**Table of substitution energy and gap between filled and empty levels for point defects in crystals that contain lanthanum**

The table below gives the substitution energy and gap between filled and empty levels of 10 point defects in crystals that contain lanthanum. I calculated all values with PBE in Quantum ESPRESSO.

```
crystal     crystal structure                      defect  substitution energy (eV)  gap between filled and empty levels (eV)
Sr2LaFeO6                 R-3  Ba-doped, cell of 30 atoms                      0.06                                     0.708
LaYAl2O6                  R32  Lu-doped, cell of 40 atoms                      0.10                                     4.651
LaLuO3                   P3m1  Sc-doped, cell of 30 atoms                      0.64                                     3.981
La2AgIrSb2                R3m  Mg-doped, cell of 24 atoms                      0.78                                     0.000
BaLaGaO4           P2_12_12_1  Ge-doped, cell of 28 atoms                      1.81                                     0.307
LaSc2AlO6                  R3  Ga-doped, cell of 40 atoms                      2.68                                     4.078
La2O3                   P-3m1  Cl-doped, cell of 30 atoms                      4.60                                     0.000
LaTi2TaO8               I-4m2  Ga-doped, cell of 36 atoms                      5.82                                     0.000
La2Zr2O7                Fd-3m   N-doped, cell of 44 atoms                      5.96                                     0.000
LaYAlGaO6                  R3  Cd-doped, cell of 40 atoms                      7.58                                     0.000
```

The mean gap between filled and empty levels is 2.910 eV for the 3 crystals that contain aluminium and 0.714 eV for the others. A higher substitution energy usually goes with a smaller gap between filled and empty levels in this table. Ga-doped LaSc2AlO6 does not fit this tendency: its substitution energy is higher than that of Ba-doped Sr2LaFeO6 (2.68 eV against 0.06 eV), yet its gap between filled and empty levels is larger (4.078 eV against 0.708 eV).

The defects are neutral, and their energies refer to atoms exchanged with the pure elements.